This table lists the densities of states near the Fermi level of 16 crystals of space group P-62m, which I calculated with LDA in SIESTA. I took the crystal structures as relaxed with PBEsol and did not relax them again. The mean atomic mass is not a result of the calculations. It follows directly from each formula.

| crystal | mean atomic mass (u) | DOS within 0.2 eV of the Fermi level (states/eV per atom) |
|---|---|---|
| MoN | 55 | 0.81 |
| Sc6CoTe2 | 65 | 1.26 |
| YAlPd | 74 | 0.70 |
| ZrAlNi | 59 | 0.52 |
| VN | 32 | 0.28 |
| Zr3Co3SiGe2 | 69 | 0.80 |
| HfGaCo | 102 | 0.69 |
| Hf3Co3SiGe2 | 98 | 0.72 |
| Co3W3SiGe2 | 100 | 1.30 |
| YAlCu | 60 | 0.54 |
| Pt2Si | 139 | 0.20 |
| YAlNi | 58 | 0.79 |
| TaN | 97 | 0.10 |
| TiOsP | 90 | 0.72 |
| NbN | 53 | 0.15 |
| Li6CoPb2 | 57 | 0.67 |

In this table I see no clear relation between the density of states near the Fermi level and the mean atomic mass. For the 6 crystals that contain cobalt, the density of states near the Fermi level averages 0.91 states/eV per atom, against 0.48 states/eV per atom for the remaining ones.

Some of the crystals in this data set exist only on paper, and calculations like these do not show which of them can be made.